Calculated electron affinity, ionisation energy and surface energy for films that contain cadmium

Listed below are the electron affinity, ionisation energy and surface energy of 9 films that contain cadmium, as calculated with PBE in CP2K 2026.2.

| crystal | crystal structure | film | electron affinity (eV) | ionisation energy (eV) | surface energy (J/m²) |
|---|---|---|---|---|---|
| Cd5Te4Se(11-20) | R3m | 9.2 Å | 3.99 | 5.3 | 0.19 |
| Zn2Cd2HgS5(11-20) | R3m | 8.1 Å | 4.29 | 5.9 | 0.27 |
| CdTe(10-10) | wurtzite | 16.2 Å | 3.82 | 4.9 | 0.20 |
| MgCd2O3(11-20) | P3m1 | 8.7 Å | 4.56 | 5.5 | 0.75 |
| CdSe(110) | zinc blende | 8.8 Å | 4.31 | 5.7 | 0.26 |
| CdPbTe2(11-20) | R-3m | 6.7 Å | 4.49 | 4.6 | 0.35 |
| ZnCd4Te5(100) | Imm2 | 9.2 Å | 3.73 | 5.3 | 0.19 |
| CdSiN2(11-20) | R3m | 6.3 Å | 4.57 | 5.2 | 0.35 |
| Zn3Cd2Te3Se2(11-20) | R3m | 4.4 Å | 3.28 | 5.6 | 0.15 |

Crystals with a higher surface energy mostly have a larger electron affinity as well. Zn2Cd2HgS5(11-20) and CdSe(110) go against this tendency. With a surface energy of 0.27 J/m², Zn2Cd2HgS5(11-20) is above CdSe(110) (0.26 J/m²), while the electron affinity of Zn2Cd2HgS5(11-20), 4.29 eV, is smaller than that of CdSe(110), 4.31 eV. Of all crystals here, Zn3Cd2Te3Se2(11-20) comes out with the lowest surface energy, 0.15 J/m². At the other end is MgCd2O3(11-20), with 0.75 J/m². The 5 crystals that contain tellurium have a mean surface energy of 0.22 J/m², while the others average 0.41 J/m².